Here is what I got for 13 films that contain copper. The table lists their surface energy, work function and density of states near the Fermi level, all calculated with PBEsol in GPAW.

| crystal | crystal structure | film | surface energy (J/m²) | work function (eV) | DOS within 0.2 eV of the Fermi level (states/eV per atom) |
|---|---|---|---|---|---|
| CuO(101) | P4_2/mmc | 12.6 Å | 0.8 | 5.47 | 0.59 |
| Cu2Sb(100) | P4/nmm | 9.9 Å | 1.0 | 4.63 | 0.29 |
| Al3Cu2(001) | Immm | 6.9 Å | 1.0 | 3.99 | 0.29 |
| LaCu2(10-11) | P6/mmm | 13.2 Å | 1.1 | 3.24 | 0.75 |
| CuAg(001) | P4/nmm | 21.5 Å | 1.2 | 4.56 | 0.29 |
| Al2Cu(001) | Immm | 4.1 Å | 1.2 | 4.45 | 0.39 |
| AlCu(100) | C2/m | 5.9 Å | 1.6 | 4.28 | 0.41 |
| AlNi2Cu(110) | Pmm2 | 4.2 Å | 1.7 | 4.89 | 0.72 |
| CoCu2(001) | I4/mmm | 16.5 Å | 1.8 | 4.73 | 0.86 |
| Co2Cu(001) | P2/m | 18.2 Å | 2.0 | 5.02 | 1.08 |
| Ti4CuAg(110) | P4/mmm | 4.1 Å | 2.0 | 3.95 | 1.66 |
| Mn2Cu3(100) | C2/m | 11.0 Å | 2.1 | 4.17 | 0.84 |
| CoNiCu2(100) | I-4m2 | 5.3 Å | 2.2 | 4.85 | 1.26 |

The 3 crystals that contain cobalt have a mean density of states near the Fermi level of 1.07 states/eV per atom, the others one of 0.62 states/eV per atom. Crystals with a higher surface energy mostly have a higher density of states near the Fermi level as well, though not in every case. It doesn't hold for every pair. For CuAg(001) I get a surface energy of 1.2 J/m² and a density of states near the Fermi level of 0.29 states/eV per atom, for CuO(101) a surface energy of 0.8 J/m² and a density of states near the Fermi level of 0.59 states/eV per atom, so CuAg(001) has the higher surface energy but its density of states near the Fermi level is lower. Likewise, AlCu(100) has a higher surface energy than LaCu2(10-11) (1.6 J/m² compared with 1.1 J/m²), and still its density of states near the Fermi level is lower, at 0.41 states/eV per atom compared with 0.75 states/eV per atom.